### Calculated values of change in volume per atom, distance to the site's neighbours and substitution energy across rhenium-doped crystals

Below we give the change in volume per atom, distance to the site's neighbours and substitution energy for 8 rhenium-doped crystals, as calculated with PET-MAD-S 1.6 in UPET 0.3.1.

```
crystal	crystal structure	defect	change in volume (%)	mean distance to neighbours (Å)	substitution energy (eV)
TiN	rock salt	Re-doped, cell of 32 atoms	-0.24	2.149	5.06
NbN	NiAs type	Re-doped, cell of 36 atoms	-0.46	2.164	4.40
CdS	zinc blende	Re-doped, cell of 32 atoms	-1.52	2.284	4.39
MoP	WC type	Re-doped, cell of 36 atoms	-0.19	2.442	0.90
MoSiGe	I4mm	Re-doped, cell of 27 atoms	-0.31	2.657	0.54
Pd	fcc	Re-doped, cell of 27 atoms	-0.22	2.709	-0.23
Mo	bcc	Re-doped, cell of 32 atoms	-0.19	2.733	0.14
TaW2	P-3m1	Re-doped, cell of 27 atoms	-0.75	2.759	-0.06
```

Averaged over the 3 crystals that contain molybdenum, the change in volume per atom is -0.23 %. The other crystals give a mean of -0.64 %. The entries do not reveal a consistent dependence of the substitution energy on the change in volume per atom. All defects are neutral, and their energies refer to atoms exchanged with the pure elements.